# Transverse speed of sound, elastic constant C13 and lattice parameter a of crystals of space group P3m1 that contain sulfur

For 7 crystals of space group P3m1 that contain sulfur, the transverse speed of sound, elastic constant C13 and lattice parameter a were calculated with PBEsol using VASP, and the results are collected below.

```
crystal     transverse speed of sound (km/s)  C13 (GPa)   a (Å)
Mg2HgTe2S                                1.6      27.88  4.3910
Cd3HgSe2S2                               1.6      40.47  4.2260
Cd2HgSeS2                                1.6      41.27  4.1977
Zn3Cd3Se5S                               1.9      40.13  4.0915
Zn2CdTeS2                                2.2      39.54  4.0434
Be3Cd3Se5S                               2.2      41.27  3.8941
Zn3BeS4                                  3.1      47.70  3.6926
```

Crystals with a higher transverse speed of sound mostly have a smaller lattice parameter a. Looking at the lattice parameter a, Zn3BeS4 is at the low end of the table with 3.6926 Å and Mg2HgTe2S at the high end with 4.3910 Å.